Computed band gaps across a set of crystals that contain antimony

This table reports the band gaps of 10 crystals that contain antimony, calculated with PBEsol+D3 using GPAW. The geometries used here come from an earlier relaxation with PBEsol. The mean atomic mass is not a calculated result but follows directly from the chemical formula.

| crystal | structure | band gap (eV) | mean atomic mass (u) |
|---|---|---|---|
| Al6SbAs4P | Cm | 1.2 | 51 |
| SbO2 | C2/c | 2.1 | 51 |
| Al3SbAsP | C222_1 | 1.0 | 51 |
| AlGa3SbP3 | R3m | 0.0 | 56 |
| Sb2O3 | Pccn | 2.0 | 58 |
| Al2SbAs | P-4m2 | 0.7 | 63 |
| Ga2SbAs | P3m1 | 0.0 | 84 |
| GaInSbP | Pm | 0.0 | 84 |
| GaIn3SbAs3 | Pmm2 | 0.0 | 95 |
| In3SbAsP | Cm | 0.0 | 95 |

There is a general tendency for the band gap to be smaller where the mean atomic mass is higher. This does not hold for Sb2O3 compared with Al3SbAsP. With a higher mean atomic mass, 58 u versus 51 u, Sb2O3 nonetheless has a larger band gap, 2.0 eV versus 1.0 eV.

The tendency is also broken by Al2SbAs and AlGa3SbP3, since Al2SbAs, despite its higher mean atomic mass (63 u, compared with 56 u for AlGa3SbP3), has a band gap of 0.7 eV, which is larger than the 0.0 eV of AlGa3SbP3. On average, crystals that contain gallium (4 of them) show a band gap of 0.0 eV, and the others one of 1.2 eV. In general, PBEsol+D3 yields band gaps smaller than the measured ones.